# Data on minimum direct gaps for crystals that contain hafnium

This table contains calculated minimum direct gaps for 12 crystals that contain hafnium. Method: LDA. Program: GPAW. The crystal structures were relaxed beforehand with r2SCAN. The mean atomic mass derives from the composition alone and was not part of the calculations.

| crystal | structure | mean atomic mass (u) | minimum direct gap (eV) |
|---|---|---|---|
| MgHfN2 | I4_1/amd | 58 | 0.669 |
| HfTi2Pb3O9 | Pm | 69 | 2.105 |
| MgHfN2 | R-3m | 58 | 2.251 |
| HfSn3O8 | P2 | 55 | 2.328 |
| ZrHf2SiO8 | Pm | 50 | 2.588 |
| ZrHf2Pb3O9 | Cm | 81 | 2.931 |
| ZrHfO4 | Cmmm | 56 | 3.510 |
| ZrHfO4 | P2_1/c | 56 | 3.577 |
| HfO2 | rutile | 70 | 3.785 |
| SrHfO3 | I4/mcm | 63 | 4.023 |
| ZrHfO4 | C2/m | 56 | 4.237 |
| ZrHfO4 | I4_1/a | 56 | 4.243 |

The data give no consistent trend of mean atomic mass with minimum direct gap.